Crystals of three elements: volume per atom and minimum direct gap

We look at 14 crystals of three elements. The table gives their volume per atom and minimum direct gap. The values were calculated in GPAW with WC.

| crystal | volume per atom (Å³) | minimum direct gap (eV) |
|---|---|---|
| ScAsO4 (Cmmm) | 10.63 | 0.77 |
| LiInO2 (I4_1/amd) | 10.94 | 2.57 |
| ScInN2 (R-3m) | 11.85 | 2.56 |
| BSbO4 (I-4) | 13.24 | 3.18 |
| Lu2SeO2 (P-3m1) | 15.96 | 2.05 |
| TiCoSb (half-Heusler) | 16.47 | 1.80 |
| MgAl2S4 (spinel) | 18.74 | 2.46 |
| ScNiBi (half-Heusler) | 19.56 | 1.07 |
| Ga2AsP (R3m) | 21.77 | 0.85 |
| SrZn2As2 (P-3m1) | 21.88 | 0.30 |
| Al4As3P (I-42m) | 22.29 | 1.34 |
| AlGa2As3 (I-4m2) | 23.00 | 0.77 |
| GaAgSe2 (I-42d) | 24.50 | 0.16 |
| LiSbS2 (P3m1) | 24.66 | 0.74 |

The minimum direct gap and the volume per atom mostly move in opposite ways. A crystal with a larger minimum direct gap usually has a smaller volume per atom. Compare MgAl2S4 and ScAsO4. The minimum direct gap is larger for MgAl2S4, 2.46 eV against 0.77 eV. Still, the volume per atom of MgAl2S4 is larger, 18.74 Å³ against 10.63 Å³.